Table: defect formation energy, maximum shift of a host atom and outward shift of the neighbours of magnesium vacancies in crystals that contain selenium

We ran PBEsol calculations in VASP for 7 magnesium vacancies in crystals that contain selenium. The table gives the resulting defect formation energy, maximum shift of a host atom and outward shift of the neighbours for each of them.

| crystal | crystal structure | defect | defect formation energy (eV) | max. shift of a host atom (Å) | mean outward shift of neighbours (Å) |
|---|---|---|---|---|---|
| MgSc2Se4 | spinel | Mg vacancy, cell of 27 atoms | 4.088 | 0.07 | -0.043 |
| MgZn2SeS2 | P3m1 | Mg vacancy, cell of 23 atoms | 5.257 | 0.15 | -0.124 |
| MgCdSe2 | I-42d | Mg vacancy, cell of 31 atoms | 4.908 | 0.18 | -0.172 |
| Mg2Zn3SeS4 | R3m | Mg vacancy (next to 3 S and 1 Se), cell of 29 atoms | 5.432 | 0.20 | -0.190 |
| Mg6Te2SeS3 | Pmm2 | Mg vacancy (site 2 of 6), cell of 23 atoms | 5.158 | 0.24 | -0.034 |
| MgCdSeS | Pmm2 | Mg vacancy (site 1 of 3), cell of 23 atoms | 4.931 | 0.25 | -0.245 |
| Mg4TeSe3 | Cm | Mg vacancy (site 1 of 4), cell of 31 atoms | 4.643 | 0.53 | -0.210 |

Knowing the maximum shift of a host atom of a crystal here does not tell you much about its defect formation energy. If you take only the 4 crystals that contain sulfur, the mean defect formation energy is 5.194 eV, compared with 4.546 eV for the rest.